# Density of states near the Fermi level and work function of films with (100) faces

Each row of the table is one of 13 films with (100) faces. The columns give the density of states near the Fermi level and work function. These are results of PBE calculations in GPAW 26.7.0 with local orbitals. These calculations start from structures relaxed with PBEsol.

```
crystal        crystal structure                    film  DOS within 0.2 eV of the Fermi level (states/eV per atom)  work function (eV)
MgGaN(100)                P4/nmm                   6.3 Å                                                      0.175               3.618
OsB2(100)                   Pmmn                   8.6 Å                                                      0.245               5.091
WMoSi4(100)                 C2/m                  15.7 Å                                                      0.289               4.464
Si2C(100)                   Imma                   7.7 Å                                                      0.291               4.297
PtBi2(100)                I4/mmm                   8.5 Å                                                      0.488               4.299
PtGe2(100)                  Pnnm                  11.5 Å                                                      0.489               4.729
TiSi(100)                   Pnma                   9.7 Å                                                      0.547               2.943
Mn2As(100)                     –  7 Å, Mn at the surface                                                      0.718               4.071
Mn3FeAs2(100)                  –  7 Å, Fe at the surface                                                      0.815               4.206
WMo(100)                    Cmmm                  11.0 Å                                                      0.881               3.992
IrO2(100)                 rutile                   4.5 Å                                                      0.893               6.025
Zr3Cu2Rh(100)               Cmmm                   9.1 Å                                                      1.157               3.712
Co2C(100)                   Pnnm                   8.6 Å                                                      1.276               4.116
```

The highest density of states near the Fermi level in the table belongs to Co2C(100), at 1.276 states/eV per atom. The lowest belongs to MgGaN(100), at 0.175 states/eV per atom. For these crystals, knowing the work function does not help to guess the density of states near the Fermi level. A similar work function does not mean a similar density of states near the Fermi level. Mn2As(100) and Co2C(100) show this. Their work functions are 4.071 eV and 4.116 eV, their densities of states near the Fermi level 0.718 states/eV per atom and 1.276 states/eV per atom.